## Energy above the bulk and band gap for a set of sheets that contain silicon

Calculated values of energy above the bulk and band gap are reported here for 8 sheets that contain silicon. All calculations used rev-vdW-DF2 as implemented in Quantum ESPRESSO.

```
crystal	form	energy above the bulk (J/m²)	band gap (eV)
MoSiH4N2	2 layers	0.249	1.730
Si4Ge2SnC3	single layer	0.318	0.000
CdSiTe2Se	2 layers	0.340	0.000
CaSiTe3	2 layers	0.366	0.000
ZnSiTe3	2 layers	0.445	0.000
Si3C5	single layer	0.451	0.742
SiC	4 layers	0.502	1.744
SiGe2	2 layers	0.829	0.000
```

In this table, energy above the bulk and band gap appear unrelated. The energy above the bulk ranges from 0.249 J/m² for MoSiH4N2 to 0.829 J/m² for SiGe2.